# Computed Fermi velocities of crystals with the rock-salt structure that contain arsenic

Below are 7 crystals with the rock-salt structure that contain arsenic with their Fermi velocities. The values were calculated with PBE, using Elk. These values rest on structures relaxed with PBEsol. For completeness: the mean atomic mass is derived from the formula alone.

```
crystal,mean Fermi velocity (×10⁵ m/s),mean atomic mass (u)
TbAs,2.05,117
AsTe,15.11,101
SnAs,14.25,97
InAs,8.26,95
ZrAs,7.23,83
TiAs,4.46,61
AlAs,7.46,51
```

Of the crystals in the table, AsTe has the highest Fermi velocity, 15.11 ×10⁵ m/s, and TbAs the lowest Fermi velocity, 2.05 ×10⁵ m/s. Sorting by mean atomic mass does not sort the Fermi velocity in any recognizable way.